# Crystals of space group Pm-3m: calculated mean nearest-neighbour distance, Poisson's ratio and transverse speed of sound

The table below lists the mean nearest-neighbour distance, Poisson's ratio and transverse speed of sound of 17 crystals of space group Pm-3m, calculated with SevenNet-l3i5 in SevenNet.

\begin{tabular}{lrrr}
\hline
crystal & mean nearest-neighbour distance (Å) & Poisson's ratio & transverse speed of sound (km/s) \\
\hline
CoNi3Cu8 & 2.3540 & 0.49 & 0.5 \\
VNi3N & 2.0182 & 0.42 & 2.4 \\
TiV3N4 & 2.0810 & 0.40 & 3.1 \\
ZnCu3O4 & 2.1283 & 0.37 & 2.6 \\
Nb4CN3 & 2.2314 & 0.36 & 3.3 \\
Zn3CuO4 & 2.1551 & 0.35 & 2.8 \\
Hf3CrN4 & 2.2348 & 0.32 & 2.8 \\
Ce3ZrO8 & 2.2929 & 0.32 & 3.3 \\
Ba3PbO & 3.0079 & 0.32 & 1.6 \\
CeZr3O8 & 2.2519 & 0.32 & 3.8 \\
Sc3ZnO & 2.3733 & 0.31 & 2.9 \\
Cr3InN4 & 2.1661 & 0.31 & 3.6 \\
Sc3CuO & 2.3409 & 0.30 & 3.1 \\
ZnPb3S4 & 2.9219 & 0.28 & 2.0 \\
As & 2.7268 & 0.28 & 2.7 \\
Ca3PbO & 2.6426 & 0.27 & 2.6 \\
Sr3PbO & 2.8264 & 0.25 & 1.9 \\
\hline
\end{tabular}

- In terms of Poisson's ratio, the extremes are CoNi3Cu8 (0.49) and Sr3PbO (0.25).
- There is a broad tendency for a larger mean nearest-neighbour distance to go with a lower Poisson's ratio.
- Compare CoNi3Cu8 with Cr3InN4: the former has the larger mean nearest-neighbour distance, at 2.3540 Å against 2.1661 Å, but its Poisson's ratio of 0.49 is higher than the 0.31 of Cr3InN4.